Below are mean nearest-neighbour distance and surface energy for 12 films with (101) faces. These are calculated values, obtained with CHGNet 0.3.0 in the chgnet package.

| crystal | crystal structure | film | mean nearest-neighbour distance (Å) | surface energy (J/m²) |
|---|---|---|---|---|
| CrSb2(101) | I4/mcm | 4.3 Å | 2.892 | 0.360 |
| Hf3Si2(101) | P4/mbm | 8.0 Å | 2.628 | 1.609 |
| KFe2As2(101) | I4/mmm | 3.6 Å | 2.622 | 0.664 |
| NiPt(101) | P4/mmm | 17.4 Å | 2.618 | 1.237 |
| BaFe2As2(101) | I4/mmm | 7.6 Å | 2.533 | 0.434 |
| SrCo2As2(101) | I4/mmm | 3.8 Å | 2.502 | 0.831 |
| BaCo2As2(101) | I4/mmm | 11.1 Å | 2.495 | 0.593 |
| FeNi(101) | P4/mmm | 12.4 Å | 2.475 | 1.083 |
| LaCo2Ge2(101) | I4/mmm | 11.4 Å | 2.464 | 0.915 |
| CaFe2As2(101) | I4/mmm | 7.5 Å | 2.450 | 0.714 |
| CaCo2As2(101) | I4/mmm | 11.0 Å | 2.433 | 0.800 |
| CuO(101) | P4_2/mmc | 7.6 Å | 1.887 | 0.487 |

The surface energy ranges from 0.360 J/m² for CrSb2(101) to 1.609 J/m² for Hf3Si2(101). We find no clear trend of the surface energy with the mean nearest-neighbour distance in this set. Compare KFe2As2(101) (mean nearest-neighbour distance 2.622 Å, surface energy 0.664 J/m²) with NiPt(101) (mean nearest-neighbour distance 2.618 Å, surface energy 1.237 J/m²). The mean nearest-neighbour distances are close, the surface energies clearly differ.